### On the mean nearest-neighbour distances of crystals that contain tellurium

What follows is a table of 7 crystals that contain tellurium together with their mean nearest-neighbour distances. The values are not measured but calculated, using vdW-DF-cx as implemented in SIESTA. Of the quantities in the table, only the mean atomic mass is not a calculated result, being given by the formula of each crystal.

| crystal | structure | mean atomic mass (u) | mean nearest-neighbour distance (Å) |
|---|---|---|---|
| AgBiTe2 | R-3m | 143 | 3.0162 |
| Sn4Te5S3 | Pm | 101 | 2.8047 |
| WTeS | R3m | 114 | 2.5410 |
| MgCdTe2 | R3m | 98 | 2.8173 |
| MgZn5Te3Se3 | P3m1 | 81 | 2.5391 |
| GaTlTe2 | I4/mcm | 132 | 2.8757 |
| NbTe4 | P4/mcc | 121 | 2.9021 |

The largest mean nearest-neighbour distance in the table belongs to AgBiTe2 and the smallest to MgZn5Te3Se3, the two values being 3.0162 Å and 2.5391 Å. Comparing the mean nearest-neighbour distance with the mean atomic mass, one finds that the two mostly rise together, a larger mean nearest-neighbour distance going with a higher mean atomic mass in most of the table. The tendency does not hold everywhere. Compared with WTeS, MgCdTe2 has the larger mean nearest-neighbour distance (2.8173 Å against 2.5410 Å) but a mean atomic mass that is lower, 98 u against 114 u. Although the mean nearest-neighbour distance of WTeS (2.5410 Å) is close to that of MgZn5Te3Se3 (2.5391 Å), the two are clearly apart in mean atomic mass, with 114 u against 81 u.